**The maximum atomic spin moment and density of crystals that contain oxygen from calculation**

Below are the maximum atomic spin moment and density of 11 crystals that contain oxygen. They were calculated, not measured. The method was rev-vdW-DF2, and the program was VASP.

```
crystal            max. spin moment of an atom (μB)  density (g/cm³)
TiAl3O6 (R3)                                   0.87            4.067
CrCdO2 (P4/mmm)                                2.86            6.719
NiH2O2 (C2/m)                                  1.56            4.035
VCrCl2O2 (Pmm2)                                2.88            3.567
Ba2CaOsO6 (Fm-3m)                              1.15            6.795
CoSnO3 (R-3)                                   2.53            6.545
CoI2O8 (R-3)                                   0.07            4.616
TiAlSb2O6 (Pmm2)                               0.53            5.561
Cr2SiPbO6 (P4mm)                               2.19            5.835
MgCu3O4 (I4mm)                                 0.46            4.782
NiH2O2 (P-3m1)                                 1.59            4.049
```

- The density ranges from 3.567 g/cm³ for VCrCl2O2 to 6.795 g/cm³ for Ba2CaOsO6.
- No clear tendency links the density to the maximum atomic spin moment here.
- The density is almost equal for CrCdO2 and Ba2CaOsO6, at 6.719 g/cm³ and 6.795 g/cm³. The maximum atomic spin moment is not. It is 2.86 μB for CrCdO2 and 1.15 μB for Ba2CaOsO6.